### Surface energy, mean nearest-neighbour distance and work function for films with (001) faces that contain aluminium

For 13 films with (001) faces that contain aluminium, the table gives the surface energy, mean nearest-neighbour distance and work function, as calculated with PBE in the unnamed plane-wave code.

| crystal | crystal structure | film | surface energy (J/m²) | mean nearest-neighbour distance (Å) | work function (eV) |
|---|---|---|---|---|---|
| Al2Co(001) | I4/mmm | 12.4 Å | 1.7 | 2.500 | 3.1 |
| AlIn6(001) | C2/m | 9.4 Å | 0.4 | 3.178 | 3.9 |
| Al3Ag(001) | P2/c | 12.1 Å | 0.7 | 2.826 | 4.1 |
| Al2Cu2Pt(001) | C2/m | 4.5 Å | 1.5 | 2.507 | 4.1 |
| Al6Co(001) | C2/m | 6.3 Å | 0.9 | 2.634 | 4.1 |
| Mn2AlSb(001) | P2_1 | 14.8 Å | 1.0 | 2.566 | 4.1 |
| MnCrAlSb(001) | P2_1 | 9.9 Å | 0.9 | 2.594 | 4.2 |
| Al(001) | fcc | 6.1 Å | 1.0 | 2.857 | 4.3 |
| Al4Ni3(001) | C2/m | 13.7 Å | 1.4 | 2.401 | 4.4 |
| Al9Ir2(001) | P2_1/c | 4.4 Å | 1.6 | 2.458 | 4.4 |
| AlCo(001) | P2_13 | 6.9 Å | 2.2 | 2.318 | 4.5 |
| AlCu(001) | C2/m | 4.3 Å | 1.2 | 2.434 | 4.5 |
| AlCu3(001) | Pmmn | 4.6 Å | 1.2 | 2.508 | 4.7 |

Of all entries, AlIn6(001) has the largest mean nearest-neighbour distance and AlCo(001) the smallest: 3.178 Å and 2.318 Å. Surface energy and mean nearest-neighbour distance mostly run opposite: a higher surface energy usually means a smaller mean nearest-neighbour distance. An exception: the surface energy of Al2Co(001) is higher than that of Al4Ni3(001) (1.7 J/m² against 1.4 J/m²), but its mean nearest-neighbour distance is larger (2.500 Å against 2.401 Å).